## Crystals of space group P-62m: electron–phonon coupling constant and density

The table below lists the electron–phonon coupling constant and density of 13 crystals of space group P-62m, all calculated with r2SCAN in the unnamed plane-wave code.

```
crystal      electron–phonon coupling λ  density (g/cm³)
TaN                                0.11            14.25
Pd2Si                              0.36             9.46
Al2Ir                              0.20             9.44
AlAg5                              0.23             9.30
HfTiSi                             0.18             8.23
AlCu5                              0.20             8.05
NbMoSi                             0.32             7.81
NbN                                0.13             7.74
Al2Pd                              0.51             5.93
VN                                 0.20             5.87
Ti2Ge                              0.23             5.74
Al2Ni                              0.36             4.76
Sc3Al3Ga2Ni                        0.18             4.49
```

There is no evident connection here between the electron–phonon coupling constant and the density. In terms of electron–phonon coupling constant, the table spans from TaN, at 0.11, up to Al2Pd, at 0.51. Averaged over the 3 crystals that contain nitrogen, the electron–phonon coupling constant is 0.15, while the remaining crystals average 0.28. In the sequence VN 0.20, NbN 0.13, TaN 0.11, where only one element changes down a group, each step brings a decrease in electron–phonon coupling constant.